# Effective hole mass, effective electron mass and minimum direct gap of crystals that contain selenium

The effective hole mass, effective electron mass and minimum direct gap given below were computed for 8 crystals that contain selenium at the TASK level, with GPAW 26.7.0 used for all runs. All structures were relaxed with r2SCAN+D3(BJ) before these calculations were carried out.

```
crystal            hole mass (mₑ)  electron mass (mₑ)  minimum direct gap (eV)
GaSe (C2/m)                   0.3                 0.3                      2.6
WMo3Se2S6 (Cm)                0.7                 0.7                      1.7
GeSn2Se6 (P-31m)              0.4                 0.4                      1.4
GeSnSe3S (P3m1)               0.5                 0.4                      1.2
SnSe2 (CdI2 type)             0.9                 0.4                      1.9
Sb4Te4SeS (P2/m)              0.1                 0.1                      0.6
SeI2 (rutile)                 1.4                 0.7                      1.5
Ga2TeSe (P6_3mc)              0.4                 0.3                      1.6
```

Within this table, minimum direct gap cannot be predicted from effective hole mass in any evident way. Of all entries, GaSe has the largest minimum direct gap, at 2.6 eV, while Sb4Te4SeS has the smallest minimum direct gap, at 0.6 eV. It cannot be concluded from such calculations that every one of these crystals can be synthesised. Some are known only as hypothetical structures.